For 14 nitrogen-doped crystals that contain oxygen, the gap between filled and empty levels, maximum atomic spin moment and change in volume per atom were calculated with PBEsol using the unnamed code, and the results are given below.

| crystal | crystal structure | defect | gap between filled and empty levels (eV) | max. spin moment of an atom (μB) | change in volume (%) |
|---|---|---|---|---|---|
| MgZnO2 | R-3m | N-doped, cell of 28 atoms | 0.00 | 0.370 | 0.466 |
| Al2Ga2GeO8 | C2/m | N-doped, cell of 26 atoms | 1.02 | 0.577 | 0.913 |
| SrTiO3 | P4/mmm | N-doped, +1.5% biaxial strain in the (001) plane, cell of 30 atoms | 0.20 | 0.458 | 0.582 |
| Ni2SiO4 | spinel | N-doped, cell of 28 atoms | 0.00 | 1.572 | −0.328 |
| Ca2GeO4 | P2_1/c | N-doped, cell of 28 atoms | 0.45 | 0.541 | 0.822 |
| TiNiO3 | R-3 | N-doped, cell of 40 atoms | 0.14 | 1.504 | −0.357 |
| LiNbO3 | R3c | N-doped, cell of 40 atoms | 0.34 | 0.563 | 0.536 |
| HfTiO4 | P2_1/m | N-doped, cell of 48 atoms | 0.77 | 0.476 | 0.272 |
| ThHfSi2O8 | I-4m2 | N-doped, cell of 36 atoms | 0.00 | 0.437 | 0.424 |
| La2O3 | C2/m | N-doped, −4.5% biaxial strain in the (11-20) plane, cell of 25 atoms | 0.18 | 0.689 | 0.727 |
| Ni3TeO6 | R3 | N-doped, cell of 40 atoms | 0.02 | 1.556 | −0.369 |
| MgV2O6 | Amm2 | N-doped, cell of 36 atoms | 0.18 | 0.447 | 0.060 |
| BaTiO3 | R3m | N-doped, cell of 35 atoms | 0.38 | 0.515 | 0.740 |
| SiGeO4 | C222_1 | N-doped, cell of 24 atoms | 0.85 | 0.532 | 0.672 |

- Where the change in volume per atom is larger, the gap between filled and empty levels is mostly larger too.
- Compare N-doped La2O3 and N-doped HfTiO4: the change in volume per atom is 0.727 % for N-doped La2O3 and 0.272 % for N-doped HfTiO4, while the gap between filled and empty levels is 0.18 eV and 0.77 eV. So the crystal with the larger change in volume per atom here has the smaller gap between filled and empty levels.
- The same holds for N-doped MgZnO2 and N-doped TiNiO3: although the change in volume per atom of N-doped MgZnO2 is larger, at 0.466 % against −0.357 % for N-doped TiNiO3, the gap between filled and empty levels of N-doped MgZnO2 is smaller, at 0.00 eV against 0.14 eV.
- The mean change in volume per atom is −0.351 % for the 3 crystals that contain nickel and 0.565 % for the others.